Table of gap between filled and empty levels and maximum atomic spin moment: point defects in crystals that contain oxygen

For 8 point defects in crystals that contain oxygen, GPAW 26.7.0 calculations at the PBE level give the gap between filled and empty levels and maximum atomic spin moment shown below. Before these calculations, each structure was relaxed with PBEsol.

```
crystal    crystal structure                             defect  gap between filled and empty levels (eV)  max. spin moment of an atom (μB)
GaInO3                   R3c                             25% Mo                                       0.0                              2.28
ZnCdW2O8                  P2                            12.5% F                                       0.0                              0.55
SiGeO4                  Cmmm   F interstitial, cell of 25 atoms                                       1.3                              0.41
Li8TiO6               P6_3cm   F interstitial, cell of 31 atoms                                       1.2                              0.31
AlGaO3                    Cm                            16.7% N                                       0.2                              0.29
BaZrO3                I4/mcm                            16.7% N                                       0.0                              0.27
SiGeN2O                   Cm         Sb-doped, cell of 30 atoms                                       0.4                              0.19
TiPbBi2O6                 R3  Li interstitial, cell of 31 atoms                                       0.2                              0.12
```

Gap between filled and empty levels and maximum atomic spin moment are not clearly related in these data.